### Calculated mean nearest-neighbour distance, formation energy and density of crystals of space group P4/nmm

We calculate the mean nearest-neighbour distance, formation energy and density of 8 crystals of space group P4/nmm. We use PBE and run the calculations in VASP. The table below shows the results. The formula fixes the mean atomic mass. The calculations do not produce it.

| crystal | mean atomic mass (u) | mean nearest-neighbour distance (Å) | formation energy (eV/atom) | density (g/cm³) |
|---|---|---|---|---|
| TaRe | 183.6 | 2.75 | -0.1574 | 18.5 |
| Al4CuRu | 45.4 | 2.52 | -0.2528 | 4.5 |
| BaHfGe | 129.5 | 3.02 | -0.4149 | 6.3 |
| CoNiSi4 | 38.3 | 2.31 | -0.4356 | 4.9 |
| TaAlN | 74.0 | 2.32 | -0.5767 | 9.2 |
| NbAlN | 44.6 | 2.29 | -0.5865 | 5.6 |
| VAlN | 30.6 | 2.04 | -0.6085 | 4.5 |
| ZrIrP2 | 86.3 | 2.57 | -0.8030 | 8.9 |

At the top of the mean nearest-neighbour distance scale stands BaHfGe, with 3.02 Å. At the bottom stands VAlN, with 2.04 Å. The table shows a trend. The mean atomic mass is usually higher in crystals whose mean nearest-neighbour distance is larger.

TaAlN has a mean nearest-neighbour distance of 2.32 Å and a mean atomic mass of 74.0 u. Al4CuRu has a larger mean nearest-neighbour distance, 2.52 Å. Its mean atomic mass, 45.4 u, is nonetheless lower. This pair goes against the trend. The series VAlN 2.04 Å, NbAlN 2.29 Å, TaAlN 2.32 Å changes one element down a group. The mean nearest-neighbour distance grows at every step.